## Mean nearest-neighbour distance and surface energy in a set of films with (001) faces

Here we have 9 films with (001) faces, and for each of them the mean nearest-neighbour distance and surface energy as calculated with PET-OMat-S. The calculations were run in UPET.

\begin{tabular}{lrrrr}
\hline
crystal & crystal structure & film & mean nearest-neighbour distance (Å) & surface energy (J/m²) \\
\hline
InI(001) & Cmcm & 9.3 Å & 3.23 & 0.097 \\
BaCl2(001) & Pnma & 9.4 Å & 3.08 & 0.192 \\
Li(001) & fcc & 6.5 Å & 3.05 & 0.433 \\
HoBi(001) & rock salt & 6.3 Å & 3.13 & 0.460 \\
HfGe2(001) & Cmcm & 3.8 Å & 2.67 & 1.168 \\
WSiGe(001) & Cmcm & 4.6 Å & 2.54 & 1.639 \\
NiCu2(001) & Immm & 11.2 Å & 2.48 & 1.814 \\
Hf2Ta3(001) & C2/m & 14.5 Å & 2.80 & 1.950 \\
Fe2Co(001) & Fmmm & 6.0 Å & 2.43 & 2.538 \\
\hline
\end{tabular}

The surface energy and the mean nearest-neighbour distance tend to run against each other. Where the surface energy is higher, the mean nearest-neighbour distance is mostly smaller. Hf2Ta3(001) does not fit this tendency: its surface energy is higher than that of WSiGe(001) (1.950 J/m² against 1.639 J/m²), yet its mean nearest-neighbour distance is larger (2.80 Å against 2.54 Å). Of all the crystals listed, Fe2Co(001) has the highest surface energy (2.538 J/m²) and InI(001) the lowest (0.097 J/m²).